### Table of gap between filled and empty levels and maximum shift of a host atom: selenium vacancies

This page collects calculated values of gap between filled and empty levels and maximum shift of a host atom for 11 selenium vacancies. All calculations were carried out in VASP 6.6.1 with PBE.

| crystal | crystal structure | defect | gap between filled and empty levels (eV) | max. shift of a host atom (Å) |
|---|---|---|---|---|
| Mg4CdSe5 | R3m | Se vacancy (site 1 of 5), cell of 29 atoms | 1.535 | 0.9 |
| ZnSe | wurtzite | Se vacancy, +2% biaxial strain in the (0001) plane, cell of 35 atoms | 1.252 | 0.8 |
| GeSe2 | I-42d | Se vacancy, cell of 23 atoms | 1.037 | 0.6 |
| MgSe | rock salt | Se vacancy, cell of 53 atoms | 0.613 | 0.1 |
| KAg3Se2 | C2/m | Se vacancy (site 2 of 2), cell of 35 atoms | 0.560 | 1.1 |
| ZnCd4TeSe4 | R3m | Se vacancy (site 4 of 4), cell of 29 atoms | 0.365 | 0.7 |
| BiSbTe2Se | – | Se vacancy (next to 2 Bi and 4 Sb), sheet, cell of 19 atoms | 0.249 | 0.2 |
| Sb2TeSe2 | – | Se vacancy (6-fold site), sheet, cell of 34 atoms | 0.247 | 0.3 |
| Pb2TeSe | R-3m | Se vacancy, cell of 31 atoms | 0.060 | 0.1 |
| Bi2SeO2 | I4/mmm | Se vacancy, cell of 24 atoms | 0.000 | 0.0 |
| Se | P3_121 | Se vacancy, −0.8% biaxial strain in the (0001) plane, cell of 26 atoms | 0.000 | 0.1 |

Crystals with a larger gap between filled and empty levels tend to have a larger maximum shift of a host atom as well, although the trend is not without exceptions. One departure concerns the Se vacancy in MgSe and the Se vacancy in Sb2TeSe2. The gap between filled and empty levels is 0.613 eV for the Se vacancy in MgSe and 0.247 eV for the Se vacancy in Sb2TeSe2, while the maximum shift of a host atom is 0.1 Å and 0.3 Å respectively, so the maximum shift of a host atom of the Se vacancy in MgSe is smaller despite the larger gap between filled and empty levels. Another exception concerns the Se vacancy in ZnSe and the Se vacancy in KAg3Se2. Although the gap between filled and empty levels of the Se vacancy in ZnSe (1.252 eV) is larger than that of the Se vacancy in KAg3Se2 (0.560 eV), the maximum shift of a host atom of the Se vacancy in ZnSe (0.8 Å) is smaller than that of the Se vacancy in KAg3Se2 (1.1 Å). The 4 crystals that contain tellurium have a mean gap between filled and empty levels of 0.230 eV, compared with 0.714 eV for the others.